The table lists the mean nearest-neighbour distance, maximum zone-centre phonon frequency without LO shift and minimum optical phonon frequency of 7 crystals that contain calcium, calculated with CHGNet 0.3.0+D3(BJ) in the chgnet package. Unlike the other columns, the mean atomic mass follows directly from each formula.

```
crystal    structure  mean nearest-neighbour distance (Å)  mean atomic mass (u)  max. phonon at Γ, no LO shift (cm⁻¹)  min. optical phonon at Γ (cm⁻¹)
CaMg2N2        P-3m1                               2.2070                  23.3                                   432                              113
Ca2ScPO6        I4/m                               1.9095                  25.2                                   810                              −51
Ca2ScAsO6       I4/m                               1.9936                  29.6                                   828                              −64
Ca2NiPtO6      P-3m1                               2.0335                  43.0                                   709                              −91
Ca3SnO         Pm-3m                               2.5990                  51.0                                   190                             −100
Ca2ScNbO6       I4/m                               2.0966                  31.4                                   853                             −143
Ca2ScSbO6       I4/m                               2.0865                  34.3                                   794                             −172
```

CaMg2N2 has the highest minimum optical phonon frequency, 113 cm⁻¹, while Ca2ScSbO6 has the lowest, −172 cm⁻¹. Where the mean atomic mass is higher, the minimum optical phonon frequency is mostly lower. The tendency does not hold for Ca2NiPtO6 and Ca2ScNbO6. Although the mean atomic mass of Ca2NiPtO6, 43.0 u, is higher than that of Ca2ScNbO6, 31.4 u, its minimum optical phonon frequency of −91 cm⁻¹ is higher than the −143 cm⁻¹ of Ca2ScNbO6. Splitting the table gives a mean minimum optical phonon frequency of −108 cm⁻¹ for the 4 crystals that contain scandium and −26 cm⁻¹ for all others. The series Ca2ScPO6 −51 cm⁻¹, Ca2ScAsO6 −64 cm⁻¹, Ca2ScSbO6 −172 cm⁻¹ shows the minimum optical phonon frequency falling at every step down the group.

Where the table gives a negative frequency, the mode is imaginary, and the structure in this form is therefore not stable. Whether each of these crystals can be made is not shown by such calculations. Some exist only on paper.